# Computed volume per atom, formation energy, density and density of states near the Fermi level of crystals of four elements

Below are 9 crystals of four elements with their volume per atom, formation energy, density and density of states near the Fermi level. The values were calculated with r2SCAN, using VASP 6.6.1.

| crystal | structure | volume per atom (Å³) | formation energy (eV/atom) | density (g/cm³) | DOS within 0.2 eV of the Fermi level (states/eV per atom) |
|---|---|---|---|---|---|
| RbLaV2O6 | Fm-3m | 11.477 | -2.85 | 6.1 | 0.34 |
| BaSrCo2O6 | P4/mmm | 11.496 | -1.93 | 6.3 | 0.61 |
| Zr2HfVN4 | C2/m | 11.347 | -1.82 | 8.6 | 0.20 |
| Zr4CrC2N3 | I4/mmm | 12.041 | -1.38 | 6.7 | 0.24 |
| TaNb3VN5 | Cm | 10.434 | -1.35 | 9.2 | 0.09 |
| Al4Co2RhRu | I4/mmm | 12.279 | -0.77 | 7.3 | 0.24 |
| TiTaVAl5 | P4/mmm | 15.472 | -0.36 | 5.6 | 0.37 |
| Co3PdSi3Ge | R3 | 11.759 | -0.29 | 7.8 | 0.42 |
| TaWMo2As4 | Pmm2 | 16.488 | -0.26 | 10.8 | 0.48 |

The volume per atom ranges from 10.434 Å³ for TaNb3VN5 to 16.488 Å³ for TaWMo2As4. There is a tendency for the volume per atom to be larger in crystals whose formation energy is higher. An exception is TaNb3VN5: its formation energy is higher than that of BaSrCo2O6 (-1.35 eV/atom against -1.93 eV/atom), yet its volume per atom is smaller (10.434 Å³ against 11.496 Å³). For the 3 crystals that contain tantalum, the volume per atom averages 14.131 Å³. The remaining crystals average 11.733 Å³.

Calculations of this kind do not show whether all of these crystals can be made, and some of them exist only on paper.